The table below lists the net spin moment per atom, density of states near the Fermi level and work function of 17 films with (001) faces, all calculated with PBEsol in GPAW.

```json
[
  {"crystal": "TiAu2(001)", "crystal structure": "I4/mmm", "film": "8.5 Å", "net moment per atom (μB)": 0.05, "DOS within 0.2 eV of the Fermi level (states/eV per atom)": 1.1, "work function (eV)": 5.252},
  {"crystal": "Mg2ZnCuO4(001)", "crystal structure": "–", "film": "12 Å, Cu at the surface", "net moment per atom (μB)": 0.08, "DOS within 0.2 eV of the Fermi level (states/eV per atom)": 0.4, "work function (eV)": 6.028},
  {"crystal": "VO2(001)", "crystal structure": "P4_2/mnm", "film": "4.2 Å", "net moment per atom (μB)": 0.11, "DOS within 0.2 eV of the Fermi level (states/eV per atom)": 0.4, "work function (eV)": 4.833},
  {"crystal": "CoRuSiGe(001)", "crystal structure": "P2_1", "film": "14.1 Å", "net moment per atom (μB)": 0.21, "DOS within 0.2 eV of the Fermi level (states/eV per atom)": 0.7, "work function (eV)": 4.689},
  {"crystal": "CdCu2O3(001)", "crystal structure": "–", "film": "7 Å, Cu at the surface", "net moment per atom (μB)": 0.22, "DOS within 0.2 eV of the Fermi level (states/eV per atom)": 0.8, "work function (eV)": 5.799},
  {"crystal": "CrFeSi2(001)", "crystal structure": "P2_1", "film": "13.5 Å", "net moment per atom (μB)": 0.29, "DOS within 0.2 eV of the Fermi level (states/eV per atom)": 0.8, "work function (eV)": 4.718},
  {"crystal": "NbCrC2(001)", "crystal structure": "–", "film": "9 Å, Cr at the surface", "net moment per atom (μB)": 0.41, "DOS within 0.2 eV of the Fermi level (states/eV per atom)": 0.6, "work function (eV)": 4.731},
  {"crystal": "Ni5Pd(001)", "crystal structure": "P2/m", "film": "12.2 Å", "net moment per atom (μB)": 0.63, "DOS within 0.2 eV of the Fermi level (states/eV per atom)": 1.7, "work function (eV)": 5.208},
  {"crystal": "Co3Cu2(001)", "crystal structure": "–", "film": "9 Å, Cu at the surface", "net moment per atom (μB)": 0.96, "DOS within 0.2 eV of the Fermi level (states/eV per atom)": 1.0, "work function (eV)": 4.667},
  {"crystal": "CoPt(001)", "crystal structure": "P2/m", "film": "6.5 Å", "net moment per atom (μB)": 1.15, "DOS within 0.2 eV of the Fermi level (states/eV per atom)": 1.2, "work function (eV)": 5.423},
  {"crystal": "CoNi(001)", "crystal structure": "Pmmn", "film": "8.5 Å", "net moment per atom (μB)": 1.25, "DOS within 0.2 eV of the Fermi level (states/eV per atom)": 1.3, "work function (eV)": 4.349},
  {"crystal": "Co2Pd(001)", "crystal structure": "–", "film": "12 Å, Co at the surface", "net moment per atom (μB)": 1.32, "DOS within 0.2 eV of the Fermi level (states/eV per atom)": 1.1, "work function (eV)": 4.360},
  {"crystal": "Co2Rh(001)", "crystal structure": "–", "film": "12 Å, Co at the surface", "net moment per atom (μB)": 1.32, "DOS within 0.2 eV of the Fermi level (states/eV per atom)": 1.5, "work function (eV)": 4.543},
  {"crystal": "Co5Ni(001)", "crystal structure": "P2/m", "film": "6.0 Å", "net moment per atom (μB)": 1.55, "DOS within 0.2 eV of the Fermi level (states/eV per atom)": 1.4, "work function (eV)": 5.231},
  {"crystal": "MnFe2Ni3(001)", "crystal structure": "P2/m", "film": "6.1 Å", "net moment per atom (μB)": 1.69, "DOS within 0.2 eV of the Fermi level (states/eV per atom)": 1.2, "work function (eV)": 5.031},
  {"crystal": "Co(001)", "crystal structure": "Fd-3m", "film": "7.5 Å", "net moment per atom (μB)": 1.74, "DOS within 0.2 eV of the Fermi level (states/eV per atom)": 1.2, "work function (eV)": 4.529},
  {"crystal": "Fe(001)", "crystal structure": "bcc", "film": "8.4 Å", "net moment per atom (μB)": 2.54, "DOS within 0.2 eV of the Fermi level (states/eV per atom)": 1.4, "work function (eV)": 4.043}
]
```

If we separate the 3 crystals that contain oxygen from the rest, their mean density of states near the Fermi level is 0.5 states/eV per atom, against 1.2 states/eV per atom for the others. On the whole, the density of states near the Fermi level is higher where the net spin moment per atom is larger, although the trend is not strict. Among the departures from this tendency is MnFe2Ni3(001). Its net spin moment per atom of 1.69 μB exceeds the 0.63 μB of Ni5Pd(001), whereas its density of states near the Fermi level (1.2 states/eV per atom) is lower than the 1.7 states/eV per atom found for Ni5Pd(001).